Listed below are 6 films that contain oxygen, each with its mean nearest-neighbour distance, electron affinity and band gap as calculated with vdW-DF-C09 in SIESTA 5.4.2.

| crystal | crystal structure | film | mean nearest-neighbour distance (Å) | electron affinity (eV) | band gap (eV) |
|---|---|---|---|---|---|
| LaYO3(010) | P2_1/m | 3.7 Å | 2.19 | 0.98 | 3.5 |
| NaClO3(001) | P2_1/m | 12.4 Å | 1.73 | 2.00 | 4.6 |
| LaCuSeO(100) | P4/nmm | 6.0 Å | 2.36 | 2.25 | 1.2 |
| LaTaO4(010) | P2/c | 5.7 Å | 1.97 | 2.49 | 4.2 |
| Lu2O3(0001) | P-3m1 | 11.4 Å | 2.22 | 2.91 | 3.6 |
| MgZnO2(110) | P4/mmm | 6.4 Å | 2.11 | 3.18 | 1.4 |

No clear connection between the band gap and the electron affinity appears in these data. With 3.18 eV, MgZnO2(110) has the largest electron affinity in the table, and LaYO3(010) has the smallest, at 0.98 eV. Splitting the table, the 3 crystals that contain lanthanum average 1.91 eV in electron affinity, and the rest 2.70 eV.